Minimum direct gap and effective electron mass of crystals of space group C2/m that contain oxygen

Here we list 6 crystals of space group C2/m that contain oxygen together with their minimum direct gap and effective electron mass. The values are results of SCAN calculations that we run in VASP. A relaxation with HSE06 provides the crystal structures for these calculations.

```json
[
  {"crystal": "Y2ScAlO6", "minimum direct gap (eV)": 4.85, "electron mass (mₑ)": 0.964},
  {"crystal": "La2ScAlO6", "minimum direct gap (eV)": 4.62, "electron mass (mₑ)": 0.868},
  {"crystal": "Ba2YTaO6", "minimum direct gap (eV)": 4.09, "electron mass (mₑ)": 0.655},
  {"crystal": "Lu2ScAlO6", "minimum direct gap (eV)": 4.42, "electron mass (mₑ)": 0.568},
  {"crystal": "ScAlGa2O6", "minimum direct gap (eV)": 2.41, "electron mass (mₑ)": 0.367},
  {"crystal": "ScAlIn2O6", "minimum direct gap (eV)": 2.17, "electron mass (mₑ)": 0.325}
]
```

The effective electron mass ranges from 0.325 mₑ for ScAlIn2O6 to 0.964 mₑ for Y2ScAlO6. In most cases, a larger effective electron mass goes together with a larger minimum direct gap. The tendency does not hold for Ba2YTaO6 and Lu2ScAlO6. With 0.655 mₑ against 0.568 mₑ, Ba2YTaO6 has the larger effective electron mass, yet its minimum direct gap (4.09 eV) is smaller than that of Lu2ScAlO6 (4.42 eV).